# Films that contain hafnium: electron affinity, mean nearest-neighbour distance, surface energy and ionisation energy

The table below lists electron affinity, mean nearest-neighbour distance, surface energy and ionisation energy for 8 films that contain hafnium. All values were calculated at the PBEsol level with Quantum ESPRESSO 7.5.

```
crystal         crystal structure    film  electron affinity (eV)  mean nearest-neighbour distance (Å)  surface energy (J/m²)  ionisation energy (eV)
HfMoO5(010)                    Cm   5.7 Å                     4.6                               1.8217                   0.39                    6.88
Hf3SiO8(010)                 Cmmm   9.9 Å                     4.9                               1.8724                   1.13                    7.13
Hf2N2O(101)                I4/mmm   3.7 Å                     2.3                               1.9829                   1.08                    5.26
HfSnO4(010)                P2_1/c   9.6 Å                     5.4                               2.0115                   1.38                    7.86
Sr2HfTiO6(100)               I4/m  11.2 Å                     3.2                               2.0409                   1.17                    6.24
BaHfAg2O4(010)               C2/m   5.1 Å                     3.0                               2.0640                   0.76                    4.04
BaHfO2(11-20)                 R3m   5.5 Å                     2.2                               2.0658                   0.21                    2.27
BaSrHf2O6(100)              I-42m  11.6 Å                     2.2                               2.1313                   1.31                    5.86
```

A mean electron affinity of 2.5 eV is found for the 3 crystals that contain barium, and one of 4.1 eV for the rest. Crystals with a higher ionisation energy tend to have a larger electron affinity as well, though not in every case. A counterexample is BaSrHf2O6(100) against BaHfAg2O4(010): its ionisation energy is higher (5.86 eV against 4.04 eV), but its electron affinity of 2.2 eV is smaller than the 3.0 eV of BaHfAg2O4(010).